We calculated the volume per atom, band gap and density of states near the Fermi level of 8 crystals that contain barium. The method was SCAN, and the runs were done in GPAW. Keep in mind that the mean atomic mass is not computed. It is fixed by the formula.

<table>
<tr><th>crystal</th><th>mean atomic mass (u)</th><th>volume per atom (Å³)</th><th>band gap (eV)</th><th>DOS within 0.2 eV of the Fermi level (states/eV per atom)</th></tr>
<tr><td>BaScO3 (cubic perovskite)</td><td>46.1</td><td>14.6</td><td>0.000</td><td>1.07</td></tr>
<tr><td>BaNbO3 (cubic perovskite)</td><td>55.6</td><td>13.7</td><td>0.000</td><td>0.25</td></tr>
<tr><td>BaGa2H2 (P-3m1)</td><td>55.8</td><td>17.6</td><td>0.000</td><td>0.05</td></tr>
<tr><td>BaTaO3 (cubic perovskite)</td><td>73.3</td><td>13.7</td><td>0.000</td><td>0.24</td></tr>
<tr><td>Ba3Al3SiGe2 (R32)</td><td>74.0</td><td>28.2</td><td>0.000</td><td>0.50</td></tr>
<tr><td>BaRu2As2 (I4/mmm)</td><td>97.9</td><td>21.4</td><td>0.000</td><td>0.34</td></tr>
<tr><td>Ba3SiGe2Sn3 (R32)</td><td>104.6</td><td>31.9</td><td>0.000</td><td>0.44</td></tr>
<tr><td>Ba3Sb (Fm-3m)</td><td>133.4</td><td>41.6</td><td>0.000</td><td>1.41</td></tr>
</table>

Now compare the mean atomic mass with the volume per atom. Crystals whose mean atomic mass is higher mostly have a larger volume per atom too. This is a tendency, not a strict rule. Compare BaTaO3 with BaScO3. The mean atomic mass is 73.3 u for BaTaO3 and 46.1 u for BaScO3. The volume per atom is 13.7 Å³ for BaTaO3 and 14.6 Å³ for BaScO3. So here the trend breaks, since the volume per atom of BaTaO3 is smaller. Look at the 3 crystals that contain oxygen. On average their volume per atom is 14.0 Å³. For the rest it is 28.1 Å³.